**Band gaps of crystals of space group Cm that contain phosphorus**

We calculated the band gaps of 9 crystals of space group Cm that contain phosphorus with r2SCAN, running the calculations in GPAW. The table gathers the results. Note the difference in origin: the mean atomic mass follows from the formula, not from the calculations. These calculations do not settle whether all of the crystals can be made. Some of them have so far only been studied on paper.

<table>
<tr><th>crystal</th><th>mean atomic mass (u)</th><th>band gap (eV)</th></tr>
<tr><td>TaNb5P6</td><td>69.3</td><td>0.000</td></tr>
<tr><td>Ta2AsP</td><td>116.9</td><td>0.000</td></tr>
<tr><td>TaNb5As3P3</td><td>80.3</td><td>0.000</td></tr>
<tr><td>Ta3NbAs2P2</td><td>105.9</td><td>0.000</td></tr>
<tr><td>In5As4P</td><td>90.5</td><td>0.242</td></tr>
<tr><td>Al4PN3</td><td>22.6</td><td>0.843</td></tr>
<tr><td>Al8In2SbAs4P5</td><td>51.1</td><td>1.103</td></tr>
<tr><td>B2AsP</td><td>31.9</td><td>1.193</td></tr>
<tr><td>AlIn2AsP2</td><td>65.6</td><td>1.380</td></tr>
</table>

If we take only the crystals that contain tantalum, there are 4 of them, and their mean band gap is 0.000 eV. The remaining ones come to 0.952 eV. There is a tendency here, though not a strict law. A higher mean atomic mass generally goes with a smaller band gap. The trend breaks for AlIn2AsP2 and Al4PN3: AlIn2AsP2 has a higher mean atomic mass (65.6 u, against 22.6 u for Al4PN3), but the band gap of AlIn2AsP2 is larger, at 1.380 eV against 0.843 eV.